The table lists mean nearest-neighbour distances for 6 crystals of space group Pmmn that contain oxygen, calculated with PBE+D3(BJ) in the unnamed plane-wave code. Mean atomic masses are obtained from the formulas, not from the calculations.

```
crystal  mean atomic mass (u)  mean nearest-neighbour distance (Å)
LiV2O5                   23.6                               1.7720
VBrO                     48.9                               2.1321
LiTa2O5                  56.1                               1.9577
VClO                     34.1                               2.0791
V2O5                     26.0                               1.6957
LiNb2O5                  34.1                               1.9129
```

The largest value of mean nearest-neighbour distance is found for VBrO, the smallest for V2O5. The two values are 2.1321 Å and 1.6957 Å. In general, where the mean atomic mass is higher, the mean nearest-neighbour distance is larger too. The tendency does not hold for LiTa2O5 compared with VBrO. Although the mean atomic mass of LiTa2O5 is higher (56.1 u against 48.9 u), its mean nearest-neighbour distance, 1.9577 Å, is smaller than the 2.1321 Å of VBrO. Going down the group in the series LiV2O5 1.7720 Å, LiNb2O5 1.9129 Å, LiTa2O5 1.9577 Å, the mean nearest-neighbour distance increases monotonically.